### Mean nearest-neighbour distance, density of states near the Fermi level and formation energy computed for crystals that contain zirconium

The table lists the mean nearest-neighbour distance, density of states near the Fermi level and formation energy of 13 crystals that contain zirconium, as calculated with PBEsol in VASP 6.6.1.

```
crystal    structure  mean nearest-neighbour distance (Å)  DOS within 0.2 eV of the Fermi level (states/eV per atom)  formation energy (eV/atom)
Zr2HfTiN2         Pm                                2.161                                                      0.480                     -1.3973
Zr3Ti2N5      I4/mmm                                2.175                                                      0.393                     -1.8950
ZrTiCN           R3m                                2.196                                                      0.301                     -1.4229
Zr2Hf2CN3       Imm2                                2.251                                                      0.267                     -1.7689
ZrHf3N4        Pm-3m                                2.253                                                      0.308                     -1.9738
ZrVW2Si4          Pm                                2.504                                                      0.700                     -0.3684
Zr2SiGe       Pmn2_1                                2.631                                                      0.244                     -0.9557
Zr3NbSi4        Pmmm                                2.667                                                      0.467                     -0.5648
Zr4Ge3Sn        P3m1                                2.694                                                      0.622                     -0.1422
ZrVAl6        P4/mmm                                2.751                                                      0.633                     -0.3097
Zr6ZnPd         Pm-3                                2.781                                                      1.301                     -0.2322
Zr6In2Ni       P-62m                                2.819                                                      1.279                     -0.2988
BaSc2Zr        P-6m2                                3.178                                                      1.453                      0.2533
```

A tendency is seen for the mean nearest-neighbour distance to be larger in crystals whose formation energy is higher. Zr2HfTiN2 does not follow this tendency. Compared with ZrHf3N4, it has the higher formation energy (-1.3973 eV/atom against -1.9738 eV/atom), but the smaller mean nearest-neighbour distance (2.161 Å against 2.253 Å).